**Outward shift of the neighbours, maximum shift of a host atom and defect formation energy across a set of point defects in crystals that contain gallium**

The table covers 6 point defects in crystals that contain gallium. For each one it lists the outward shift of the neighbours, maximum shift of a host atom and defect formation energy, as calculated in UPET with PET-OMat-S.

```
crystal      crystal structure                                                              defect  mean outward shift of neighbours (Å)  max. shift of a host atom (Å)  defect formation energy (eV)
Ga2TeSe                      –  Te-on-Ga antisite (next to 1 Ga and 3 Te), sheet, cell of 36 atoms                                 0.281                            0.8                          2.12
GaIn2SbP2                 P3m1                 In vacancy (next to 1 P and 3 Sb), cell of 23 atoms                                -0.473                            0.6                          0.98
Ga3Sb2P                   P3m1                         Ga vacancy (next to 4 Sb), cell of 23 atoms                                -0.295                            0.3                          1.71
AlGaAg2Se4                 I-4                   Al-on-Ag antisite (site 2 of 2), cell of 40 atoms                                -0.180                            0.2                          0.69
Ga3NO3                    R-3m                                         N vacancy, cell of 27 atoms                                -0.017                            0.2                          2.74
Ga3In2As3P2                 Cm          As-on-Ga antisite (next to 2 As and 2 P), cell of 30 atoms                                 0.117                            0.1                          1.92
```

As a rule, the crystals with a higher defect formation energy also have a larger outward shift of the neighbours, though the rule is not strict. A counterexample is the In vacancy in GaIn2SbP2, which has a higher defect formation energy than the Al-on-Ag antisite in AlGaAg2Se4 (0.98 eV against 0.69 eV) and still an outward shift of the neighbours that is smaller (-0.473 Å against -0.180 Å).